## Table of crystals of three elements with their minimum direct gap and effective electron mass

The following table collects calculated minimum direct gap and effective electron mass for 15 crystals of three elements. We obtain them with vdW-DF-cx in VASP 6.6.1. PBEsol provides the relaxed crystal structures that these calculations start from. The mean atomic mass in the table follows from the formula rather than from the calculations.

```
crystal	structure	minimum direct gap (eV)	mean atomic mass (u)	electron mass (mₑ)
GaAlAs2	R3m	0.8	61.64	0.06
ScInN2	P4/mmm	0.9	46.95	0.12
Zn5HgS6	P3m1	1.0	59.99	0.15
GeSnO4	Pnc2	1.5	42.56	0.19
K5CuSb2	R-3m	1.1	62.82	0.20
Mg4AsI5	P-62m	1.4	80.66	0.22
CdPbTe2	P3m1	1.3	143.70	0.31
Mg4AsCl5	P-62m	2.6	34.94	0.31
CdPbSe2	P3m1	1.5	119.39	0.34
Sr2SnO4	I4/mmm	3.3	51.14	0.36
Sc2GaN3	Immm	1.7	33.61	0.37
RbGaH4	I-4m2	3.9	26.54	0.39
Li4NF	I4_1/a	2.4	10.13	0.49
TiGeO4	Pnc2	2.7	30.75	1.41
Li7NbO6	R3	4.1	16.96	2.60
```

Crystals with a larger minimum direct gap mostly have a larger effective electron mass as well. Compare Sr2SnO4 with Li4NF: the minimum direct gap is 3.3 eV for Sr2SnO4 and 2.4 eV for Li4NF, while the effective electron mass is 0.36 mₑ and 0.49 mₑ. So the crystal with the larger minimum direct gap here has the smaller effective electron mass.